**Densities of states near the Fermi level of crystals that contain sulfur**

Values for densities of states near the Fermi level of 12 crystals that contain sulfur come from PBEsol calculations run in GPAW. The structures were relaxed with r2SCAN beforehand. Only the mean atomic mass is not a calculated value. It follows from the formula.

| crystal | structure | mean atomic mass (u) | DOS within 0.2 eV of the Fermi level (states/eV per atom) |
|---|---|---|---|
| ScP2S4Cl | P4/mmm | 34 | 0.28 |
| ScP2S4Br | P4/mmm | 39 | 0.28 |
| BeCu3S4 | P-43m | 41 | 0.56 |
| Mg3WS6 | Fm-3m | 45 | 0.54 |
| ScP2S4I | P4/mmm | 45 | 0.29 |
| AgGaS2 | Pmn2_1 | 60 | 0.03 |
| Cu3BiS4 | I-42m | 66 | 0.64 |
| TlFeAg2S4 | I-4 | 76 | 0.42 |
| Au3AsS4 | I-42m | 99 | 0.18 |
| AgAuSeS | R3m | 104 | 0.82 |
| Hf2SeS | Imm2 | 117 | 0.08 |
| PbS | P4_2/mmc | 120 | 0.62 |

AgAuSeS has the highest density of states near the Fermi level (0.82 states/eV per atom), AgGaS2 the lowest (0.03 states/eV per atom). I see no consistent link between the mean atomic mass and the density of states near the Fermi level in these data.